The table lists density, volume per atom and net spin moment per atom for 11 crystals that contain platinum, calculated with PBEsol in the unnamed plane-wave code. Mean atomic mass comes from the formula alone, not from the calculations.

| crystal | structure | density (g/cm³) | volume per atom (Å³) | mean atomic mass (u) | net moment per atom (μB) |
|---|---|---|---|---|---|
| Co3Ni4Pt | P2/m | 11.383 | 11.062 | 75.8 | 1.01 |
| Fe6CoNi2Pd2Pt | Cm | 10.539 | 12.071 | 76.6 | 1.66 |
| CoCu5Pt | Cm | 11.442 | 11.854 | 81.7 | 0.24 |
| Fe12PdPt3 | I4/mmm | 11.442 | 12.352 | 85.1 | 2.01 |
| Mn3Pt | Cu3Au type | 12.880 | 11.600 | 90.0 | 0.47 |
| Mn2Fe2CoNiPt2 | Pc | 12.050 | 12.563 | 91.2 | 1.74 |
| Mn3Co2PtSb3 | P3m1 | 9.251 | 16.813 | 93.7 | 1.12 |
| Co3PtRh2 | Cm | 12.810 | 12.481 | 96.3 | 1.14 |
| CoNi2Pd4Pt | R3m | 12.473 | 13.264 | 99.6 | 0.55 |
| MnPtGe | P6_3/mmc | 12.362 | 14.447 | 107.5 | 1.14 |
| Fe3Ag4Pd3Pt2 | P2/m | 12.270 | 14.756 | 109.0 | 0.96 |

Crystals with a larger volume per atom mostly have a higher mean atomic mass. Not every pair follows this. For Fe6CoNi2Pd2Pt the volume per atom is 12.071 Å³, for Mn3Pt it is 11.600 Å³, yet the mean atomic mass of Fe6CoNi2Pd2Pt, at 76.6 u, is lower than the 90.0 u of Mn3Pt. CoNi2Pd4Pt and Mn3Co2PtSb3 give one more exception. Although the volume per atom of Mn3Co2PtSb3 is larger (16.813 Å³ compared with 13.264 Å³), the mean atomic mass of Mn3Co2PtSb3 is lower: 93.7 u compared with 99.6 u for CoNi2Pd4Pt.

Whether every crystal here can actually be made is not settled by calculations of this kind. Some are known only on paper.